The distance to the site's neighbours and density of states near the Fermi level in this table rest on calculations with r2SCAN in VASP and cover 9 point defects in crystals that contain indium.

| crystal | crystal structure | defect | mean distance to neighbours (Å) | DOS within 0.4 eV of the Fermi level (states/eV per atom) |
|---|---|---|---|---|
| Ti3In | P6_3/mmc | Sn-doped, cell of 24 atoms | 2.94 | 1.059 |
| InTl | R-3m | 6.25% Cd | 3.37 | 0.573 |
| La2In8Co | P4/mmm | 12.5% Pb | 3.39 | 0.500 |
| In | hcp | 2.78% Cd | 3.32 | 0.464 |
| In2SbAs | R3m | Sn-doped, cell of 28 atoms | 2.77 | 0.167 |
| In6PN5 | P3m1 | 16.7% Sn | 2.18 | 0.141 |
| InBP2 | P3m1 | Cd-doped, cell of 36 atoms | 2.46 | 0.112 |
| Ga2InSb2As | P3m1 | Sn-doped, cell of 24 atoms | 2.72 | 0.104 |
| GaIn3AsN3 | Pm | 16.7% Cd | 2.23 | 0.086 |

- The table places Sn-doped Ti3In at the top in density of states near the Fermi level with 1.059 states/eV per atom and GaIn3AsN3 with 16.7% Cd at the bottom with 0.086 states/eV per atom.
- In most pairs of crystals, the one with the higher density of states near the Fermi level also has the larger distance to the site's neighbours.
- Compared with La2In8Co with 12.5% Pb, Sn-doped Ti3In has a higher density of states near the Fermi level (1.059 states/eV per atom against 0.500 states/eV per atom) and still a distance to the site's neighbours that is smaller (2.94 Å against 3.39 Å).
- A mean density of states near the Fermi level of 0.119 states/eV per atom holds for the 3 crystals that contain arsenic, against 0.475 states/eV per atom for the rest.